Calculated ionisation energy, mean nearest-neighbour distance and surface energy of films with (100) faces that contain oxygen

My calculations with PBE in GPAW 26.7.0 gave the ionisation energy, mean nearest-neighbour distance and surface energy of the 16 films with (100) faces that contain oxygen shown in the table.

| crystal | crystal structure | film | ionisation energy (eV) | mean nearest-neighbour distance (Å) | surface energy (J/m²) |
|---|---|---|---|---|---|
| CuBiSeO(100) | P4/nmm | 7.9 Å | 4.27 | 2.29 | 0.35 |
| Mg2Ti3O8(100) | C2/m | 4.9 Å | 5.38 | 1.91 | 0.75 |
| NbCuO3(100) | C2/m | 7.6 Å | 5.72 | 1.85 | 0.33 |
| Nb2O5(100) | C2/m | 19.4 Å | 5.85 | 1.85 | 0.63 |
| HfO2(100) | P4_2/nmc | 3.6 Å | 6.14 | 2.00 | 0.87 |
| TiSiO4(100) | Pmn2_1 | 8.5 Å | 6.22 | 1.75 | 1.26 |
| Zn3SO2(100) | Imm2 | 3.5 Å | 6.22 | 1.95 | 0.38 |
| SiO2(100) | C222_1 | 13.1 Å | 6.53 | 1.60 | 1.72 |
| NbSi2BiO8(100) | I-4m2 | 3.4 Å | 6.55 | 1.73 | 0.59 |
| CdSO4(100) | Pmn2_1 | 9.9 Å | 7.59 | 1.62 | 0.31 |
| ZrGeO4(100) | Cmmm | 13.2 Å | 7.68 | 1.93 | 0.72 |
| GeSnO4(100) | Cmmm | 9.8 Å | 7.73 | 1.93 | 1.03 |
| SnO2(100) | I-4 | 10.0 Å | 7.93 | 1.97 | 0.07 |
| VAlO4(100) | I-4m2 | 7.4 Å | 8.02 | 1.76 | 0.07 |
| GeO2(100) | rutile | 9.0 Å | 8.33 | 1.88 | 0.82 |
| TeO3(100) | Pnma | 10.6 Å | 8.91 | 1.90 | 1.12 |

For the 3 crystals that contain silicon, I got a mean surface energy of 1.19 J/m², compared with 0.57 J/m² for all other crystals in the table. I could not find any clear relation between the surface energy and the mean nearest-neighbour distance in this table.